The table covers 8 crystals that contain antimony. Each row gives formation energy, maximum zone-centre phonon frequency without LO shift, minimum optical phonon frequency and density as calculated with PBEsol, using VASP 6.6.1.

\begin{tabular}{lrrrrr}
\hline
crystal & structure & formation energy (eV/atom) & max. phonon at Γ, no LO shift (cm⁻¹) & min. optical phonon at Γ (cm⁻¹) & density (g/cm³) \\
\hline
K2NbSbO6 & Pmm2 & -2.145 & 794 & -103 & 5.106 \\
GaSbP6 & R3m & -0.021 & 387 & 79 & 4.185 \\
InAlSb2 & I-42d & -0.093 & 311 & 45 & 5.031 \\
BaMg2Sb2 & P-3m1 & -0.781 & 237 & 70 & 4.507 \\
Ga5InSb6 & P3m1 & -0.099 & 217 & 24 & 5.582 \\
NiReSb & half-Heusler & 0.626 & 212 & 128 & 12.335 \\
PdSb2 & Pa-3 & -0.377 & 197 & 61 & 8.616 \\
Ca2HgSb & Heusler & -0.780 & 165 & 71 & 6.204 \\
\hline
\end{tabular}

I see a tendency for the maximum zone-centre phonon frequency without LO shift to be lower in crystals whose density is higher. Against this tendency, K2NbSbO6 has a higher density than BaMg2Sb2 (5.106 g/cm³ against 4.507 g/cm³) and yet a higher maximum zone-centre phonon frequency without LO shift (794 cm⁻¹ against 237 cm⁻¹). NiReSb and Ca2HgSb break the trend too: NiReSb has the higher density (12.335 g/cm³ against 6.204 g/cm³), yet its maximum zone-centre phonon frequency without LO shift of 212 cm⁻¹ is higher than the 165 cm⁻¹ of Ca2HgSb. Compare K2NbSbO6 and InAlSb2. Their density is nearly equal, 5.106 g/cm³ against 5.031 g/cm³, yet the maximum zone-centre phonon frequency without LO shift is 794 cm⁻¹ for the one and 311 cm⁻¹ for the other. The density ranges from 4.185 g/cm³ for GaSbP6 up to 12.335 g/cm³ for NiReSb.

Some frequencies in the table carry a minus sign. These are imaginary frequencies, and they show that the structure is not stable in this form.